# Crystals of space group P6_3mc that contain sulfur: lattice parameter a and formation energy

The table lists the lattice parameter a and formation energy of 7 crystals of space group P6_3mc that contain sulfur. All values were calculated with r2SCAN+D3(BJ) in VASP.

| crystal | a (Å) | formation energy (eV/atom) |
|---|---|---|
| MoSeS | 3.23 | −0.8978 |
| ReTeS | 3.28 | −0.0842 |
| WTeS | 3.34 | −0.4693 |
| MoTeS | 3.35 | −0.6259 |
| GaInS2 | 3.71 | −0.7488 |
| GaInSeS | 3.80 | −0.7028 |
| HgS | 4.18 | −0.2337 |

The formation energy does not follow the lattice parameter a in any clear way in these data. Among these crystals, the lattice parameter a of HgS is largest, at 4.18 Å. The lattice parameter a of MoSeS is smallest, at 3.23 Å. The 3 crystals that contain tellurium have a mean lattice parameter a of 3.32 Å. The others have a mean of 3.73 Å.